## Distance to the site's neighbours, maximum gap near the Fermi level and maximum atomic spin moment calculated for point defects in crystals that contain tin

The table gives the distance to the site's neighbours, maximum gap near the Fermi level and maximum atomic spin moment calculated for 9 point defects in crystals that contain tin. The calculations were performed with VASP 6.6.1 at the PBE+D3(BJ) level.

\begin{tabular}{lrrrrr}
\hline
crystal & crystal structure & defect & mean distance to neighbours (Å) & max. gap near the Fermi level (eV) & max. spin moment of an atom (μB) \\
\hline
ZrSnO4 & P-3m1 & P-doped, cell of 24 atoms & 2.5790 & 1.5 & 0.279 \\
HfSnO4 & P-3m1 & P-doped, cell of 24 atoms & 2.5823 & 1.5 & 0.282 \\
SrSnNCl & R3m & 14.3\% Tl & 2.8757 & 1.1 & 0.104 \\
HfSnS4 & P3m1 & 6.25\% P & 2.6185 & 0.7 & 0.213 \\
SnPbO2 & P4/nmm & 6.25\% N, +1.6\% biaxial strain in the (001) plane & 2.2956 & 0.6 & 0.209 \\
PtSn2S6 & P-3m1 & N-doped, cell of 36 atoms & 2.1382 & 0.4 & 0.523 \\
SnS2 & P6\_3mc & N-doped, cell of 24 atoms & 2.2164 & 0.4 & 0.525 \\
PtSnS4 & P2/m & Nb-doped, cell of 24 atoms & 2.4990 & 0.4 & 0.494 \\
Sn2SeS3 & P3m1 & N-doped, cell of 24 atoms & 2.2256 & 0.3 & 0.489 \\
\hline
\end{tabular}

Crystals with a larger maximum atomic spin moment tend to have a smaller distance to the site's neighbours. An exception is found for P-doped HfSnO4 and SnPbO2 with 6.25% N. The maximum atomic spin moment of P-doped HfSnO4 is larger (0.282 μB against 0.209 μB), yet its distance to the site's neighbours is larger (2.5823 Å against 2.2956 Å). Among the crystals considered, N-doped SnS2 has the largest maximum atomic spin moment, at 0.525 μB, while the smallest maximum atomic spin moment, 0.104 μB, is obtained for SrSnNCl with 14.3% Tl. Averaged over the 5 crystals that contain sulfur, the maximum atomic spin moment is 0.449 μB. For the rest of the table, the average is 0.218 μB.